A table of effective hole mass, effective electron mass and band gap for crystals of space group I-4

For 7 crystals of space group I-4, the effective hole mass, effective electron mass and band gap were calculated with r2SCAN using VASP, and the results are collected in the following table. Before these calculations, all structures were relaxed with PBEsol. Derived from the formula alone, the mean atomic mass is not a calculated result. Whether all of these crystals can actually be made is not shown by calculations of this kind, and some of them exist only on paper.

```
crystal     hole mass (mₑ)  mean atomic mass (u)  electron mass (mₑ)  band gap (eV)
CrAgMoBiO8            4.91                 49.40               1.747          1.321
BPSe4                 0.41                 59.61               0.848          1.251
LiH2N                 3.95                  5.74               0.551          3.942
Si4PbC5               0.48                 37.96               0.342          2.276
MgGa2GeN4             0.53                 36.55               0.202          2.462
MgIn2GeN4             0.40                 47.83               0.142          1.298
Cd5Te4Se              0.22                115.14               0.094          1.214
```

Among these crystals, the largest effective hole mass belongs to CrAgMoBiO8 (4.91 mₑ) and the smallest effective hole mass to Cd5Te4Se (0.22 mₑ). In most cases, a crystal with a larger band gap also has a larger effective hole mass. An exception to the tendency is found in MgGa2GeN4 and CrAgMoBiO8, where the band gap is larger for MgGa2GeN4 (2.462 eV versus 1.321 eV) while the effective hole mass of MgGa2GeN4 is smaller (0.53 mₑ versus 4.91 mₑ). CrAgMoBiO8 and MgIn2GeN4 have nearly the same band gap, 1.321 eV and 1.298 eV, but clearly different effective hole mass, 4.91 mₑ and 0.40 mₑ.